## Electron affinity, ionisation energy and minimum direct gap of films with (0001) faces

This table lists the electron affinity, ionisation energy and minimum direct gap of 7 films with (0001) faces, which I calculated with HSE06 in VASP 6.6.1. All structures come from an earlier relaxation with PBE, and I used them as they were.

```
crystal,crystal structure,film,electron affinity (eV),ionisation energy (eV),minimum direct gap (eV)
GeO2(0001),P3_221,9.6 Å,4.482,9.6,5.2
SiO2(0001),P3_221,5.5 Å,4.489,9.5,5.1
Ge3N4(0001),P6_3/m,6.2 Å,4.845,7.0,2.2
Rh2O3(0001),R-3c,7.0 Å,4.230,6.0,1.9
Y2O3(0001),R-3c,7.6 Å,1.188,4.9,4.0
Ge(0001),P6_3/mmc,"10.0 Å, H-capped",3.972,4.7,0.8
Li3Bi(0001),P6_3/mmc,8.5 Å,1.945,3.4,1.4
```

The electron affinity ranges from 1.188 eV for Y2O3(0001) up to 4.845 eV for Ge3N4(0001). Most crystals with a higher ionisation energy also come out with a larger electron affinity. This does not hold for GeO2(0001) and Ge3N4(0001): GeO2(0001) has the higher ionisation energy of the two, 9.6 eV against 7.0 eV, and still the smaller electron affinity, 4.482 eV against 4.845 eV. For the 3 crystals that contain germanium, the electron affinity averages 4.433 eV, against 2.963 eV for the remaining ones.